This table holds calculated mean nearest-neighbour distance, formation energy and density for 7 crystals that contain manganese. The calculations were done in VASP at the PBEsol level.

<table>
<tr><th>crystal</th><th>structure</th><th>mean nearest-neighbour distance (Å)</th><th>formation energy (eV/atom)</th><th>density (g/cm³)</th></tr>
<tr><td>MnCo2</td><td>Fmmm</td><td>2.399</td><td>0.15</td><td>8.94</td></tr>
<tr><td>MnCoAg2O4</td><td>I-4m2</td><td>1.963</td><td>-0.62</td><td>7.42</td></tr>
<tr><td>La2MnCoSi2</td><td>P-4m2</td><td>2.545</td><td>-0.63</td><td>6.43</td></tr>
<tr><td>MnGaNi</td><td>P6_3/mmc</td><td>2.413</td><td>-0.26</td><td>8.36</td></tr>
<tr><td>La2MnAlS6</td><td>P4/mmm</td><td>2.472</td><td>-1.37</td><td>4.72</td></tr>
<tr><td>SrMnSi</td><td>P4/nmm</td><td>2.616</td><td>-0.31</td><td>4.08</td></tr>
<tr><td>Mn3Fe8Co</td><td>R32</td><td>2.381</td><td>-0.03</td><td>9.36</td></tr>
</table>

No crystal in the table exceeds the mean nearest-neighbour distance of SrMnSi, which is 2.616 Å, and none falls below that of MnCoAg2O4, which is 1.963 Å. On the whole, a higher density goes together with a smaller mean nearest-neighbour distance in this table. Compare MnCo2 with MnCoAg2O4. The density of MnCo2 is higher (8.94 g/cm³ against 7.42 g/cm³), while its mean nearest-neighbour distance is larger (2.399 Å against 1.963 Å), contrary to the tendency.